Computed mean nearest-neighbour distance, density of states near the Fermi level and density for crystals of two elements

For 9 crystals of two elements, the table gives the mean nearest-neighbour distance, density of states near the Fermi level and density as calculated with AM05 in SIESTA.

```
crystal  structure  mean nearest-neighbour distance (Å)  DOS within 0.2 eV of the Fermi level (states/eV per atom)  density (g/cm³)
TiSi          Pnma                                 2.47                                                       0.30              4.3
Ti2N      I4_1/amd                                 2.04                                                       0.42              4.9
YCu      CsCl type                                 2.95                                                       0.58              6.4
SrTl     CsCl type                                 3.51                                                       0.56              7.3
Pd2Si        P-62m                                 2.47                                                       0.20              9.6
TiW         P4/mmm                                 2.65                                                       1.25             12.0
PtMo3        Pm-3n                                 2.55                                                       1.02             13.2
TaN          P-62m                                 2.07                                                       0.10             14.5
AgAu3        P-3m1                                 2.87                                                       0.27             17.2
```

The density does not follow the density of states near the Fermi level in any clear way here. At the extremes of density stand AgAu3 with 17.2 g/cm³ and TiSi with 4.3 g/cm³. The mean density is 7.1 g/cm³ for the 3 crystals that contain titanium and 11.4 g/cm³ for all others.